Listed below are 8 point defects in crystals that contain antimony together with their defect formation energy, maximum shift of a host atom and outward shift of the neighbours. These quantities were computed with PET-OMat-S+D3(BJ), and the calculations were run in UPET.

| crystal | crystal structure | defect | defect formation energy (eV) | max. shift of a host atom (Å) | mean outward shift of neighbours (Å) |
|---|---|---|---|---|---|
| SbSeBr | Pnma | Br-on-Se antisite, cell of 24 atoms | 0.030 | 0.271 | 0.14 |
| Sb2Te3 | R-3m | Te vacancy (3-fold site), +2% biaxial strain in the (0001) plane, cell of 34 atoms | 1.372 | 0.151 | -0.01 |
| In5SbAs2P2 | R3m | In-on-As antisite (site 1 of 2), cell of 30 atoms | 2.008 | 0.170 | 0.12 |
| Sb6Te8S | C2/m | Sb vacancy (next to 6 Te), cell of 29 atoms | 1.149 | 0.300 | -0.08 |
| AlInSbAs | R3m | Al-on-In antisite, cell of 28 atoms | -0.237 | 0.156 | -0.14 |
| Y3Au3Sb4 | I-43d | Au-on-Sb antisite, cell of 40 atoms | 1.032 | 0.073 | 0.06 |
| Sb2Te2Se | R-3m | Te-on-Se antisite, +2% biaxial strain in the (0001) plane, cell of 35 atoms | 0.432 | 0.069 | 0.07 |
| AlSbSe3 | P3m1 | Se vacancy (next to 3 Sb), cell of 34 atoms | 1.374 | 0.200 | -0.14 |

Among the crystals in the table, the In-on-As antisite in In5SbAs2P2 has the highest defect formation energy, at 2.008 eV, and the Al-on-In antisite in AlInSbAs has the lowest defect formation energy, at -0.237 eV. The values given here reveal no systematic dependence of the maximum shift of a host atom on the defect formation energy.

Energies are given for neutral defects, with the pure elements serving as the reference for atoms added or removed.